For 8 crystals of space group I4_1md that contain tellurium, mean nearest-neighbour distance, band gap and density were calculated with PBEsol, using VASP 6.6.1.

```
crystal   mean nearest-neighbour distance (Å)  band gap (eV)  density (g/cm³)
In2TeS2                                  2.52           1.54             4.51
V2TeO2                                   2.02           0.00             5.70
SrPdTe                                   2.87           0.00             6.76
BaPdTe                                   2.94           0.34             7.26
In2Te3                                   2.76           1.18             5.00
CaPdTe                                   2.80           0.00             6.21
Ga2TeSe2                                 2.45           1.57             5.01
Sb2Te3                                   2.91           0.00             6.18
```

The mean nearest-neighbour distance is largest for BaPdTe, at 2.94 Å, and smallest for V2TeO2, at 2.02 Å. A larger mean nearest-neighbour distance is mostly found in crystals whose density is higher. The trend fails for V2TeO2 against In2TeS2. Density: 5.70 g/cm³ and 4.51 g/cm³. Mean nearest-neighbour distance: 2.02 Å and 2.52 Å. So V2TeO2 has the higher density, yet its mean nearest-neighbour distance is smaller. Going down the group, the mean nearest-neighbour distance increases at every step: CaPdTe 2.80 Å, SrPdTe 2.87 Å, BaPdTe 2.94 Å.